**Worked example: surface energy, mean nearest-neighbour distance and density of states near the Fermi level of films that contain copper**

Using GPAW 26.7.0 at the PBEsol level, we computed the surface energy, mean nearest-neighbour distance and density of states near the Fermi level of 9 films that contain copper. The table collects these results.

```
crystal         crystal structure    film  surface energy (J/m²)  mean nearest-neighbour distance (Å)  DOS within 0.2 eV of the Fermi level (states/eV per atom)
AlCuAg(11-20)                P3m1   7.0 Å                  1.215                               2.5292                                                      0.285
CuAgSn(100)                I4/mmm   8.2 Å                  0.959                               2.6259                                                      0.385
Al2Cu(001)                   P2/m   6.5 Å                  1.078                               2.6321                                                      0.397
GaCu2Bi(11-20)              P-6m2   8.1 Å                  0.823                               2.5443                                                      0.540
ZnCuSe2(11-20)                R3m   7.8 Å                  0.481                               2.3318                                                      0.555
SrGaCu2(11-20)               R-3m   6.3 Å                  1.057                               2.5868                                                      0.626
ScCu2PS2(100)              I4/mmm   5.5 Å                  0.718                               2.2840                                                      0.676
LaCu2(10-11)               P6/mmm  10.5 Å                  0.998                               2.6076                                                      0.794
HfCu(110)               CsCl type   6.8 Å                  1.929                               2.7185                                                      1.386
```

Compare the surface energy with the mean nearest-neighbour distance: where one is higher, the other is usually larger too. AlCuAg(11-20) and CuAgSn(100) go against this. The surface energy is higher for AlCuAg(11-20) (1.215 J/m²) than for CuAgSn(100) (0.959 J/m²), whereas the mean nearest-neighbour distance of AlCuAg(11-20), 2.5292 Å, is smaller than that of CuAgSn(100), 2.6259 Å. The mean nearest-neighbour distance ranges from 2.2840 Å for ScCu2PS2(100) to 2.7185 Å for HfCu(110).